## Crystals that contain tin: longitudinal speed of sound, effective electron mass and Debye temperature

For 7 crystals that contain tin, the table gives the longitudinal speed of sound, effective electron mass and Debye temperature, as calculated with PBE in GPAW 26.7.0.

| crystal | structure | longitudinal speed of sound (km/s) | electron mass (mₑ) | elastic Debye temperature (K) |
|---|---|---|---|---|
| Si5SnC6 | P31m | 10.1 | 0.397 | 918 |
| Si2SnC3 | Imm2 | 8.8 | 0.293 | 776 |
| SiGeSn2O8 | Immm | 7.7 | 0.208 | 642 |
| Si5Sn | I-4m2 | 6.7 | 0.293 | 466 |
| SnO2 | rutile | 6.6 | 0.166 | 514 |
| BaCaSn2O6 | Fm-3m | 6.6 | 0.174 | 524 |
| CsRbSn2Br6 | P4/mmm | 2.8 | 0.139 | 143 |

The largest effective electron mass belongs to Si5SnC6, at 0.397 mₑ. The smallest belongs to CsRbSn2Br6, at 0.139 mₑ. The effective electron mass tends to be larger where the longitudinal speed of sound is higher. This does not hold for SiGeSn2O8 and Si5Sn. The longitudinal speed of sound of SiGeSn2O8, 7.7 km/s, exceeds the 6.7 km/s of Si5Sn, but the effective electron mass of SiGeSn2O8 is smaller: 0.208 mₑ against 0.293 mₑ. Si5Sn and SnO2 have nearly the same longitudinal speed of sound (6.7 km/s and 6.6 km/s) but clearly different effective electron masses: 0.293 mₑ and 0.166 mₑ. Average effective electron mass of the 4 crystals that contain silicon: 0.298 mₑ. Of the others: 0.160 mₑ.